### Computed volume per atom, density and formation energy of crystals that contain aluminium

For 9 crystals that contain aluminium we compute the volume per atom, density and formation energy with PBEsol in GPAW 26.7.0. The table gives the values. We compute the mean atomic mass from the formula rather than from the simulations.

```
crystal	structure	volume per atom (Å³)	density (g/cm³)	formation energy (eV/atom)	mean atomic mass (u)
CaAlSi	P-6m2	21.755	2.421	-0.398	31.7
LiAlGa	P6_3/mmc	16.930	3.389	-0.138	34.5
Al6Cu2Ru	P-3m1	16.092	4.472	-0.212	43.3
LuScAl2S6	P2_1/c	19.552	3.960	-1.418	46.6
Zr3HfAlN3	P-6m2	13.775	7.853	-1.595	65.1
SrAlSn	P-6m2	28.270	4.568	-0.438	77.8
AlGa3Sb2As2	Amm2	25.778	5.069	-0.203	78.7
AlCuTe2	R3m	26.953	5.325	-0.233	86.4
Nb6AlIn	Pm-3	17.551	8.269	-0.104	87.4
```

Sorting by mean atomic mass, we find that the density mostly rises along with it. A case that does not fit is the comparison of AlGa3Sb2As2 (mean atomic mass 78.7 u, density 5.069 g/cm³) with Zr3HfAlN3 (mean atomic mass 65.1 u, density 7.853 g/cm³), where the higher mean atomic mass is accompanied by a lower density. We find AlGa3Sb2As2 less dense than Zr3HfAlN3 despite its heavier atoms. This follows from the volume per atom: 25.778 Å³ for AlGa3Sb2As2 and 13.775 Å³ for Zr3HfAlN3. Because density divides the mean atomic mass by this volume, the extra room decides the outcome. Close values of the mean atomic mass (86.4 u for AlCuTe2, 87.4 u for Nb6AlIn) do not bring close values of the density, which are 5.325 g/cm³ and 8.269 g/cm³.